## Calculated work function and surface energy for a set of films that contain silicon

For each of 13 films that contain silicon, we calculated the work function and surface energy with PBEsol, using VASP 6.6.1.

| crystal | crystal structure | film | work function (eV) | surface energy (J/m²) |
|---|---|---|---|---|
| LaTiSi2(100) | Pmn2_1 | 9.3 Å | 3.24 | 1.2 |
| HfSi(010) | Pnma | 5.6 Å | 3.89 | 2.1 |
| Ta3Si2Ge4(001) | C222 | 6.7 Å | 4.29 | 2.0 |
| TaNbW2Si8(010) | Cmm2 | 8.0 Å | 4.34 | 2.4 |
| WSiGe(100) | Cmcm | 9.2 Å | 4.48 | 2.2 |
| WMo3Si8(010) | Immm | 7.8 Å | 4.50 | 2.6 |
| VCoSi(110) | half-Heusler | 5.7 Å | 4.52 | 3.0 |
| HfPdSi(010) | Pnma | 3.8 Å | 4.55 | 2.2 |
| TiSi2(010) | Fddd | 6.1 Å | 4.74 | 2.1 |
| CoNiSi2Ge2(11-20) | R3m | 5.8 Å | 4.82 | 1.5 |
| CoSi2(110) | fluorite | 15.0 Å | 4.97 | 2.0 |
| MgSiN2(10-10) | R-3m | 5.7 Å | 5.08 | 3.7 |
| Pt2Si(100) | I4/mmm | 7.9 Å | 5.30 | 1.9 |

Of all the crystals in the table, MgSiN2(10-10) has the highest surface energy (3.7 J/m²) and LaTiSi2(100) has the lowest surface energy (1.2 J/m²). The surface energy and the work function appear to vary independently here.